Density, density of states near the Fermi level and mean nearest-neighbour distance in a set of crystals of space group P4/mmm

This table presents the density, density of states near the Fermi level and mean nearest-neighbour distance of 10 crystals of space group P4/mmm. The values were computed with PBEsol using VASP. The mean atomic mass is not a result of the calculations but follows directly from the chemical formula.

| crystal | mean atomic mass (u) | density (g/cm³) | DOS within 0.2 eV of the Fermi level (states/eV per atom) | mean nearest-neighbour distance (Å) |
|---|---|---|---|---|
| Sr5AlIn4 | 92 | 4.866 | 0.6 | 3.44 |
| TlAuBi2 | 205 | 13.034 | 0.5 | 3.31 |
| LaLuN2 | 85 | 9.005 | 0.1 | 2.51 |
| Al4CoIr | 60 | 6.309 | 0.4 | 2.47 |
| YSc2AlO6 | 30 | 3.968 | 0.8 | 2.15 |
| KYMo2O6 | 42 | 5.744 | 0.4 | 2.11 |
| V2GaNiN | 49 | 7.164 | 0.6 | 2.07 |
| MnCu3N | 52 | 7.808 | 0.4 | 2.06 |
| La2AlCoO6 | 46 | 7.112 | 0.3 | 2.04 |
| Y2TiAlO6 | 35 | 5.427 | 0.4 | 2.01 |

A higher mean atomic mass is usually accompanied by a larger mean nearest-neighbour distance in this table. Not every crystal fits. MnCu3N has a higher mean atomic mass than YSc2AlO6 (52 u against 30 u), but a smaller mean nearest-neighbour distance (2.06 Å against 2.15 Å). The extremes of the mean nearest-neighbour distance in this set are Sr5AlIn4, at 3.44 Å, and Y2TiAlO6, at 2.01 Å, the former being the largest and the latter the smallest.

Not every crystal considered here is necessarily one that can be made, because calculations of this kind do not show this, and some exist only on paper.